This record gives calculated band gaps for 14 crystals of space group C2/m. The calculations were run in VASP 6.6.1 with TPSS. All calculations used structures previously relaxed at the PBE level. No calculation was needed for the mean atomic mass, which followed from the formula.

```
crystal     band gap (eV)  mean atomic mass (u)
WN                  0.000                 98.92
Nb2WSnS8            0.000                 62.07
Ti2WSnS8            0.000                 54.56
Hf2WSnS8            0.000                 76.33
SrRuO3              0.000                 47.34
Li5In3O4            0.000                 36.93
Sb4Te3Se3           0.258                110.68
ScTaPb2S6           0.683                 83.27
ZrHfTi2O8           2.179                 41.12
Hf3GeO8             2.385                 61.34
Hf6SiSnO16          2.703                 61.40
NaTi2BiO6           2.878                 42.37
ScInO3              2.923                 41.55
Sr2TaInO6           3.985                 56.70
```

No clear relation between the mean atomic mass and the band gap was found in this table. The mean band gap was 2.132 eV among the 8 crystals that contain oxygen and 0.157 eV among the rest. The mean atomic mass of Nb2WSnS8 (62.07 u) was close to that of Hf3GeO8 (61.34 u), while the band gap differed markedly, at 0.000 eV and 2.385 eV.